**Densities of states near the Fermi level across crystals that contain phosphorus**

We calculated the densities of states near the Fermi level of 15 crystals that contain phosphorus. The method was PBE, and the runs were done in FLEUR. All structures had already been relaxed with PBEsol. The values here were calculated on those structures. One column is different. The mean atomic mass comes from the formula, not from the calculations.

```
crystal	structure	DOS within 0.2 eV of the Fermi level (states/eV per atom)	mean atomic mass (u)
YP	rock salt	0.11	60
Li2AuP	P6_3/mmc	0.08	60
Al2AsP	R-3m	0.31	40
GaIn3P4	Cmmm	0.53	67
InCd2PO2	I4/mmm	0.11	67
Hf2TiP2O	I4/mmm	0.72	80
Ga3PN2	P3m1	0.07	45
Mg2Ni3P	R-3m	0.51	43
Ni2P	P-62m	0.61	49
TaNbP2	Pmma	0.58	84
NiP	Cmcm	0.42	45
In3AuP4	Pmmm	0.36	83
BP	NiAs type	0.27	21
LiAg2P	Heusler	0.12	63
GaAlP2	P4/mmm	0.49	40
```

Hf2TiP2O has the highest density of states near the Fermi level here, 0.72 states/eV per atom. Ga3PN2 has the lowest, 0.07 states/eV per atom. For these crystals, the mean atomic mass and the density of states near the Fermi level show no clear link.